Crystals of three elements, calculated density of states near the Fermi level, formation energy and mean nearest-neighbour distance

Density of states near the Fermi level, formation energy and mean nearest-neighbour distance were calculated for 9 crystals of three elements with TM in VASP and are collected below.

```
crystal            DOS within 0.2 eV of the Fermi level (states/eV per atom)  formation energy (eV/atom)  mean nearest-neighbour distance (Å)
Hg3PbTe4 (Pm-3m)                                                         0.5                       −0.09                               3.0688
NbPtRh2 (P4/mmm)                                                         0.7                       −0.61                               2.7408
Al2SbAs (P4/mmm)                                                         0.5                        0.00                               2.7229
Ti6Si2Ge (P-62m)                                                         0.6                       −0.76                               2.5842
Fe2NiSn (F-43m)                                                          0.5                       −0.12                               2.5737
CaNi2Ge2 (I4/mmm)                                                        0.6                       −0.57                               2.4961
TaNbN2 (Pmm2)                                                            0.0                       −1.28                               2.2182
ScTaN2 (P6_3/mmc)                                                        0.0                       −1.75                               2.2084
Ta3VC4 (Pm-3m)                                                           0.4                       −0.63                               2.1970
```

The largest mean nearest-neighbour distance belongs to Hg3PbTe4 (3.0688 Å) and the smallest to Ta3VC4 (2.1970 Å). Crystals with a larger mean nearest-neighbour distance mostly have a higher formation energy as well.

NbPtRh2 vs Fe2NiSn: the mean nearest-neighbour distance of NbPtRh2 is larger (2.7408 Å vs 2.5737 Å), its formation energy lower (−0.61 eV/atom vs −0.12 eV/atom). Contrary to the trend. Another exception: the mean nearest-neighbour distance of Ti6Si2Ge is larger than that of CaNi2Ge2 (2.5842 Å vs. 2.4961 Å), yet the formation energy of Ti6Si2Ge is lower (−0.76 eV/atom vs. −0.57 eV/atom).